**Crystals that contain aluminium: Poisson's ratio and transverse speed of sound**

Poisson's ratio and transverse speed of sound were calculated for 12 crystals that contain aluminium with PBE in VASP and are collected below. The mean atomic mass column comes from the formula, not from the calculations. Whether every crystal listed here can be synthesized is not settled by calculations of this kind, and some are known only on paper.

| crystal | structure | Poisson's ratio | mean atomic mass (u) | transverse speed of sound (km/s) |
|---|---|---|---|---|
| TiAl | P4/mmm | 0.2445 | 37 | 4.3 |
| AlWBi | I4mm | 0.2190 | 140 | 2.6 |
| Al4SbAs3 | Amm2 | 0.2537 | 57 | 3.1 |
| HfAl2PbO6 | P4/mmm | 0.2448 | 54 | 3.7 |
| Y2ScAlN4 | R3m | 0.2627 | 38 | 4.4 |
| La2AlBiO6 | R-3 | 0.3370 | 61 | 2.5 |
| MgZnAl4O8 | F-43m | 0.2722 | 23 | 5.0 |
| AlGaIn2S6 | P-6m2 | 0.3268 | 52 | 2.7 |
| AlRh | P3m1 | 0.3225 | 65 | 2.8 |
| AlRh | CsCl type | 0.2985 | 65 | 3.4 |
| Al4InSb5 | Imm2 | 0.2593 | 83 | 2.5 |
| Al3P2N | P3m1 | 0.2872 | 26 | 4.4 |

In most rows a higher transverse speed of sound goes with a lower mean atomic mass. Counterexample: transverse speed of sound of AlRh (CsCl type) is higher than that of AlGaIn2S6 (3.4 km/s, 2.7 km/s), yet the mean atomic mass of AlRh (CsCl type) is higher (65 u, 52 u).